Maximum zone-centre phonon frequency without LO shift, volume per atom and transverse speed of sound for a set of crystals that contain niobium

This table holds calculated maximum zone-centre phonon frequency without LO shift, volume per atom and transverse speed of sound for 12 crystals that contain niobium. The calculations used SevenNet-0 and were run in SevenNet 0.13.0.

| crystal | structure | max. phonon at Γ, no LO shift (cm⁻¹) | volume per atom (Å³) | transverse speed of sound (km/s) |
|---|---|---|---|---|
| TaNbW2 | F-43m | 161.77 | 17.058 | 1.617 |
| TiNbRhMo | F-43m | 138.43 | 15.917 | 1.780 |
| Nb2Se5 | I4/mmm | 310.93 | 40.893 | 2.098 |
| Zr2HfNbO8 | Cm | 624.52 | 14.440 | 2.246 |
| TiTaNbAl9 | Fmm2 | 329.84 | 15.992 | 2.314 |
| Nb2SiS | Imm2 | 359.52 | 16.487 | 2.751 |
| TaNbRuO6 | C2/m | 724.53 | 11.777 | 2.884 |
| ZrNbN2 | P4/nmm | 468.22 | 11.963 | 3.138 |
| Nb2VCN2 | P-3m1 | 555.11 | 10.513 | 3.234 |
| Sr2NbSnO6 | P4/mmm | 617.03 | 13.954 | 3.487 |
| Ti3Nb2N5 | R-3m | 593.38 | 10.166 | 3.839 |
| Nb3VC4 | Pm-3m | 484.21 | 10.962 | 4.146 |

The transverse speed of sound ranges from 1.617 km/s for TaNbW2 to 4.146 km/s for Nb3VC4. The transverse speed of sound and the volume per atom tend to move in opposite directions in this table.

The tendency does not hold for Nb2SiS and TiNbRhMo. Here Nb2SiS has the higher transverse speed of sound, 2.751 km/s against 1.780 km/s, but a larger volume per atom, 16.487 Å³ against 15.917 Å³. Sr2NbSnO6 is another exception. It has the higher transverse speed of sound (3.487 km/s against 2.884 km/s for TaNbRuO6), but its volume per atom is larger: 13.954 Å³ against 11.777 Å³. Splitting the table, the 3 crystals that contain nitrogen average 3.404 km/s in transverse speed of sound. The others average 2.591 km/s.